Minimum direct gaps for a set of crystals that contain copper

For this exercise we took 7 crystals that contain copper and calculated their minimum direct gaps with PBE+D3(BJ), using SIESTA. The results are in the table. As a first step, done beforehand, the crystal structures had been relaxed with PBEsol. The mean atomic mass depended only on the formula, so it was not part of the calculated results.

| crystal | structure | minimum direct gap (eV) | mean atomic mass (u) |
|---|---|---|---|
| MgCu2SnS4 | I-4 | 0.515 | 50 |
| La4Cu2AgAuSe8 | P2 | 1.009 | 101 |
| CuAgO | Cmcm | 1.002 | 62 |
| AlInCu2O4 | P-3m1 | 1.375 | 42 |
| Ga5CuSe8 | P-42m | 0.617 | 75 |
| Ga5CuS8 | P-42m | 1.302 | 48 |
| Ga5CuTe8 | P-42m | 0.312 | 102 |

Of all the crystals, AlInCu2O4 had the largest minimum direct gap (1.375 eV), while Ga5CuTe8 had the smallest (0.312 eV). When we sorted the crystals by minimum direct gap, the mean atomic mass mostly went the other way: where the minimum direct gap was larger, the mean atomic mass was usually lower. The trend did not hold for every pair. La4Cu2AgAuSe8 had the larger minimum direct gap (1.009 eV against 0.515 eV), yet its mean atomic mass (101 u) was higher than that of MgCu2SnS4 (50 u). With a minimum direct gap of 1.009 eV, La4Cu2AgAuSe8 was almost level with CuAgO at 1.002 eV. The mean atomic mass, however, was 101 u for La4Cu2AgAuSe8 and 62 u for CuAgO. For the series Ga5CuS8 1.302 eV, Ga5CuSe8 0.617 eV, Ga5CuTe8 0.312 eV, we replaced one element by the next one down its group. The minimum direct gap went down at every step.